In this section I turn to 9 crystals that contain cadmium. Their volume per atom, Young's modulus and longitudinal speed of sound, as listed below, come from calculations with PET-OMAD-S that I carried out in UPET 0.3.1.

```
crystal	volume per atom (Å³)	Young's modulus (GPa)	longitudinal speed of sound (km/s)
ZnCd2Te3 (P3m1)	32.13	44.5	3.350
ZnCdSe2 (Cm)	25.15	53.0	3.841
Zn2Cd3Se2S3 (Cm)	23.58	56.6	4.179
ZnCd3P8 (C222)	20.79	71.3	4.571
Li4Zn3CdAs4 (P-43m)	17.74	93.5	4.651
CdPt (WC type)	16.79	128.3	3.789
CdIr4 (R-3m)	14.80	341.7	4.763
SrCd3O4 (Pm-3m)	13.87	146.2	5.210
V2ZnCdO7 (C2)	12.91	65.9	5.347
```

I find that longitudinal speed of sound and volume per atom tend to move in opposite directions: where the longitudinal speed of sound is higher, the volume per atom is usually smaller. Consider Zn2Cd3Se2S3 and CdPt. The longitudinal speed of sound is 4.179 km/s for Zn2Cd3Se2S3 and 3.789 km/s for CdPt, so Zn2Cd3Se2S3 has the higher longitudinal speed of sound. Its volume per atom, however, is larger: 23.58 Å³, as against 16.79 Å³. Of the crystals in the table, ZnCd2Te3 has the largest volume per atom, 32.13 Å³, and V2ZnCdO7 the smallest, 12.91 Å³.